We calculated the band gap and effective hole mass of 6 crystals that contain selenium with WC, using PySCF 2.15.1. The results are given in the table. The structures used here had been relaxed with PBEsol.

```
crystal            band gap (eV)  hole mass (mₑ)
Cd2SeS (P-4m2)               0.6             0.2
Zn2SeS (P3m1)                1.3             0.3
Cd2SeS (P3m1)                0.5             0.2
Cd4TeSeS2 (P-4m2)            0.4             0.1
Zn2TeSe (P3m1)               0.4             0.2
Ge2Sn2TeSeS2 (P1)            0.3             0.7
```

Across the table, the band gap does not predict the effective hole mass in any clear way. Crystals that contain tellurium (3 of them) have a mean band gap of 0.4 eV, compared with 0.8 eV for the others. The band gap is largest for Zn2SeS and smallest for Ge2Sn2TeSeS2.